### Computed maximum gap near the Fermi level, change in volume per atom and distance to the site's neighbours, point defects in crystals that contain arsenic

The table below lists the maximum gap near the Fermi level, change in volume per atom and distance to the site's neighbours of 18 point defects in crystals that contain arsenic, which we calculate with PBEsol in GPAW.

| crystal | crystal structure | defect | max. gap near the Fermi level (eV) | change in volume (%) | mean distance to neighbours (Å) |
|---|---|---|---|---|---|
| Al4GaSb2As3 | Imm2 | In-doped, cell of 30 atoms | 0.733 | 1.235 | 2.666 |
| Ga3AlAs4 | P-4m2 | 16.7% Sn, +1% biaxial strain in the (001) plane | 0.399 | 2.701 | 2.645 |
| AlAs | zinc blende | 12.5% Sn | 0.566 | 2.807 | 2.630 |
| Al2AsP | R3m | Sn-doped, +1.2% biaxial strain in the (0001) plane, cell of 28 atoms | 0.869 | 1.549 | 2.601 |
| AlGa2As3 | P6_3mc | In-doped, cell of 36 atoms | 0.608 | 1.120 | 2.596 |
| Al2GaAs3 | P3m1 | Sb-doped, cell of 24 atoms | 0.882 | 1.913 | 2.589 |
| ScAl2Ga3As6 | P31m | Mg-doped, cell of 36 atoms | 0.784 | 0.757 | 2.575 |
| Al3In2AsP4 | Imm2 | 12.5% Si | 0.761 | 0.984 | 2.505 |
| GaInAs2 | P-4m2 | Ti-doped, cell of 32 atoms | 0.283 | 0.317 | 2.500 |
| Al3BAs4 | Amm2 | Si-doped, cell of 32 atoms | 0.299 | 2.481 | 2.483 |
| AlGa3As3P | Cm | 8.33% Ge | 0.769 | 0.921 | 2.483 |
| Sr3Ge2As4 | P2_1/c | S-doped, cell of 36 atoms | 0.585 | -0.769 | 2.475 |
| GaAs | zinc blende | Al-doped, cell of 32 atoms | 0.469 | 0.008 | 2.459 |
| Al2Ga5As7 | R3m | Zn-doped, cell of 42 atoms | 0.504 | -0.278 | 2.429 |
| GaAlAs2 | P3m1 | Zn-doped, −0.8% biaxial strain in the (0001) plane, cell of 36 atoms | 0.695 | 0.180 | 2.423 |
| Ga5AsP4 | Imm2 | 10% Si | 0.918 | -0.654 | 2.288 |
| Al2Ga3As5 | Cm | C-doped, cell of 30 atoms | 1.030 | -4.217 | 2.018 |
| B12AsP | R3m | C-doped, cell of 56 atoms | 2.213 | -0.363 | 1.770 |

- In most cases, a larger distance to the site's neighbours goes together with a larger change in volume per atom.
- The tendency does not hold for In-doped AlGa2As3 and Si-doped Al3BAs4. With 2.596 Å against 2.483 Å, In-doped AlGa2As3 has the larger distance to the site's neighbours, yet its change in volume per atom (1.120 %) is smaller than that of Si-doped Al3BAs4 (2.481 %).
- AlAs with 12.5% Sn shows the largest change in volume per atom in the table, at 2.807 %, while C-doped Al2Ga3As5 has the smallest, at -4.217 %.